Calculations with revPBE+D3(BJ) in GPAW have given us the ionisation energy, minimum direct gap and electron affinity of 7 films with (11-20) faces, which are set out in the table below. Structural relaxation had already been carried out with PBE before these values were calculated.

| crystal | crystal structure | film | ionisation energy (eV) | minimum direct gap (eV) | electron affinity (eV) |
|---|---|---|---|---|---|
| Ca3Se2S(11-20) | P-6m2 | 8.2 Å | 4.8 | 2.44 | 2.324 |
| GaCuPCl(11-20) | R3m | 7.7 Å | 5.1 | 1.94 | 3.314 |
| GaInAsP(11-20) | R3m | 4.1 Å | 5.3 | 1.93 | 3.486 |
| Ga3AlN4(11-20) | P3m1 | 8.0 Å | 5.6 | 1.87 | 3.736 |
| GaAlP2(11-20) | P3m1 | 7.8 Å | 5.7 | 2.00 | 3.803 |
| Sb(11-20) | R-3m | 6.6 Å | 4.4 | 0.52 | 4.085 |
| Ga2AsN(11-20) | R3m | 7.3 Å | 4.8 | 0.60 | 4.312 |

There is a general tendency for the electron affinity to be smaller where the minimum direct gap is larger, even if not every crystal follows it. The comparison between GaAlP2(11-20) and GaInAsP(11-20) runs the other way. Although the minimum direct gap of GaAlP2(11-20) is larger, at 2.00 eV against 1.93 eV, its electron affinity is larger, at 3.803 eV against 3.486 eV.